# Films that contain oxygen, calculated band gap, electron affinity and ionisation energy

Using SIESTA 5.4.2 with LDA, we computed the band gap, electron affinity and ionisation energy of 10 films that contain oxygen. The table gives the values. We did not relax the structures again. They had been relaxed earlier with PBE.

```
crystal        crystal structure    film  band gap (eV)  electron affinity (eV)  ionisation energy (eV)
AlGaO3(10-11)                R-3  12.2 Å           2.38                    4.94                   7.323
YTaO4(010)                  P2/c   5.5 Å           4.56                    3.28                   7.836
Al4SiO8(001)                C2/m  22.3 Å           2.47                    4.41                   6.879
FeSiO3(001)                 C2/c   5.0 Å           0.30                    5.20                   5.504
Ta2O5(010)                  Pmmn  19.7 Å           0.92                    4.88                   5.807
Ga2Ge2O7(001)               C2/c   9.3 Å           2.64                    4.98                   7.619
YClO(100)                 P4/nmm   5.9 Å           3.21                    3.36                   6.577
ZnBeO2(110)                I-42d   7.6 Å           2.69                    3.99                   6.682
AlInO3(100)                 C2/m  19.2 Å           2.20                    4.76                   6.963
Al2O3(0001)                 R-3c   8.7 Å           4.81                    2.15                   6.953
```

As a tendency, a larger band gap went with a smaller electron affinity in this table. Ga2Ge2O7(001) and AlInO3(100) went against the tendency. The band gap was larger for Ga2Ge2O7(001) (2.64 eV) than for AlInO3(100) (2.20 eV), while the electron affinity of Ga2Ge2O7(001) (4.98 eV) was larger than that of AlInO3(100) (4.76 eV). The largest electron affinity in the table was found for FeSiO3(001), at 5.20 eV. The smallest electron affinity was that of Al2O3(0001), at 2.15 eV.